I calculated the density, elastic constant C44, band gap and elastic constant C12 of 10 crystals that contain lithium with PBEsol, using the unnamed code, and collected the results in the following table.

```
crystal          structure  density (g/cm³)  C44 (GPa)  band gap (eV)  C12 (GPa)
LiTaO3    cubic perovskite             6.46       69.6            2.3      73.73
Li2PbF6               P321             5.12       15.6            3.4      31.85
LiScRhSb             F-43m             7.14       85.9            0.9      93.61
Li2ZrF6              P-31m             3.66       46.1            6.9      30.27
Li2NbF6              P-31m             3.77       44.2            0.0      34.11
LiSbSe2           I4_1/amd             5.31       21.4            0.0      26.77
LiYRhSb              F-43m             7.53       68.9            0.8      79.32
LiInSe2           I4_1/amd             5.41       25.4            0.3      23.91
LiLuRhSb             F-43m             9.91       77.2            0.7      86.77
Li2HfF6              P-31m             5.14       46.5            7.6      30.12
```

I found that a higher elastic constant C12 usually went together with a higher elastic constant C44. An exception to this was Li2PbF6: its elastic constant C12 (31.85 GPa) was higher than that of LiInSe2 (23.91 GPa), but its elastic constant C44 (15.6 GPa) was lower than that of LiInSe2 (25.4 GPa). The highest elastic constant C44 in the table was found for LiScRhSb, at 85.9 GPa, while the lowest elastic constant C44 was that of Li2PbF6, at 15.6 GPa.